### The band gap, mean nearest-neighbour distance and elastic constant C13 of crystals of space group P-3m1

I ran PBEsol calculations in ABINIT for 10 crystals of space group P-3m1, and the table below gives the band gap, mean nearest-neighbour distance and elastic constant C13 that came out of them. The column with the mean atomic mass needs no calculation, as it is fixed by the formula.

```
crystal,band gap (eV),mean nearest-neighbour distance (Å),C13 (GPa),mean atomic mass (u)
Hf2TaC3,0.0,2.26,156.73,95.66
Hf2TiC3,0.0,2.24,142.05,73.48
ScGa2InO6,2.1,1.98,138.91,39.52
Sc2AlN3,0.3,2.16,99.31,26.49
Y2AlN3,0.4,2.28,96.82,41.14
AlGa2N3,1.6,2.07,83.27,34.74
MgPb2SeS2,0.2,2.83,48.10,96.97
SnPb2SeS2,0.0,2.94,45.01,112.70
Mg3P2,1.1,2.58,33.37,26.97
CaPb2Bi2,0.0,3.25,29.17,174.49
```

The elastic constant C13 tends to move opposite to the mean nearest-neighbour distance, in the sense that crystals whose mean nearest-neighbour distance is larger mostly have a lower elastic constant C13. Not every pair fits, though. Hf2TaC3 has a mean nearest-neighbour distance of 2.26 Å and AlGa2N3 one of 2.07 Å, so Hf2TaC3 is the one with the larger mean nearest-neighbour distance, and still its elastic constant C13 of 156.73 GPa is higher than the 83.27 GPa of AlGa2N3. The highest elastic constant C13 belongs to Hf2TaC3 and the lowest elastic constant C13 belongs to CaPb2Bi2, with values of 156.73 GPa and 29.17 GPa. Averaged over the 3 crystals that contain lead, the elastic constant C13 is 40.76 GPa, compared with 107.21 GPa for the rest.

As usual for PBEsol, the calculated band gaps are likely smaller than the measured ones.